Crystals that contain indium: mean nearest-neighbour distance and density

Table lists 8 crystals that contain indium with mean nearest-neighbour distance and density, calculated with MACE-MPA-0 in MACE. The mean atomic mass column comes from the formula, not from the calculations.

| crystal | structure | mean atomic mass (u) | mean nearest-neighbour distance (Å) | density (g/cm³) |
|---|---|---|---|---|
| BaIn4 | I4/mmm | 119 | 3.11 | 6.4 |
| AgInTe2 | P-42_1m | 119 | 2.89 | 6.7 |
| In2Ge2Te4S | Cm | 102 | 2.71 | 5.5 |
| AlIn3P4 | P-43m | 62 | 2.48 | 4.1 |
| Rb2KInF6 | Fm-3m | 44 | 2.39 | 3.6 |
| In2O3 | R3m | 56 | 2.15 | 6.6 |
| ScInO3 | P-3m1 | 42 | 2.15 | 5.7 |
| LiGaInCuO4 | P3m1 | 40 | 1.90 | 5.2 |

Where the mean atomic mass is higher, the mean nearest-neighbour distance is mostly larger too. Exception: In2O3 has the higher mean atomic mass (56 u vs 44 u for Rb2KInF6), but its mean nearest-neighbour distance is smaller (2.15 Å vs 2.39 Å). The largest mean nearest-neighbour distance belongs to BaIn4 (3.11 Å) and the smallest to LiGaInCuO4 (1.90 Å).